# Results for films that contain bismuth: mean nearest-neighbour distance, electron affinity and minimum direct gap

The following 13 films that contain bismuth are shown with mean nearest-neighbour distance, electron affinity and minimum direct gap. The calculations used r2SCAN and were run in the unnamed plane-wave code.

| crystal | crystal structure | film | mean nearest-neighbour distance (Å) | electron affinity (eV) | minimum direct gap (eV) |
|---|---|---|---|---|---|
| BiVO4(100) | I4_1/amd | 7.3 Å | 1.7890 | 4.2 | 3.44 |
| Ga2BiSb(11-20) | R3m | 4.5 Å | 2.6429 | 3.8 | 1.42 |
| LaBiO4(001) | C2/c | 6.2 Å | 2.1334 | 4.4 | 1.35 |
| K2ZnCdBi2(11-20) | P-6m2 | 4.8 Å | 2.8926 | 2.4 | 1.29 |
| AlGaBi2(11-20) | P3m1 | 8.9 Å | 2.7288 | 3.7 | 0.93 |
| GaInBiAs(11-20) | R3m | 8.8 Å | 2.5642 | 3.8 | 0.82 |
| Sr2Ca2BiSbO(100) | I4mm | 4.8 Å | 2.7043 | 2.3 | 0.76 |
| BaSrBiCl(110) | P4/mmm | 9.9 Å | 3.2792 | 2.5 | 0.75 |
| LaBiTe2O(110) | P4/nmm | 8.5 Å | 2.6351 | 4.0 | 0.60 |
| BaAgBi(11-20) | P6_3/mmc | 9.8 Å | 3.0192 | 3.0 | 0.60 |
| AlInBiAs(11-20) | R3m | 20.1 Å | 2.5702 | 4.3 | 0.41 |
| KBiS2(10-10) | R-3m | 7.2 Å | 2.6785 | 4.2 | 0.32 |
| Na3Bi(110) | Fm-3m | 16.1 Å | 3.1768 | 3.2 | 0.16 |

- The mean nearest-neighbour distance ranges from 1.7890 Å for BiVO4(100) to 3.2792 Å for BaSrBiCl(110).
- Where the mean nearest-neighbour distance is larger, the electron affinity is mostly smaller.
- Not every pair fits. For Na3Bi(110) the mean nearest-neighbour distance is 3.1768 Å, for Sr2Ca2BiSbO(100) it is 2.7043 Å, so Na3Bi(110) has the larger mean nearest-neighbour distance. Its electron affinity, 3.2 eV, is still larger than that of Sr2Ca2BiSbO(100), 2.3 eV.
- KBiS2(10-10) against GaInBiAs(11-20) is a further exception. For KBiS2(10-10) the mean nearest-neighbour distance is 2.6785 Å, for GaInBiAs(11-20) it is 2.5642 Å, so KBiS2(10-10) has the larger mean nearest-neighbour distance. The electron affinity of KBiS2(10-10) is 4.2 eV, which is larger than 3.8 eV.
- The mean nearest-neighbour distance of AlGaBi2(11-20) (2.7288 Å) is close to that of Sr2Ca2BiSbO(100) (2.7043 Å). The electron affinity, though, is 3.7 eV for AlGaBi2(11-20) and 2.3 eV for Sr2Ca2BiSbO(100).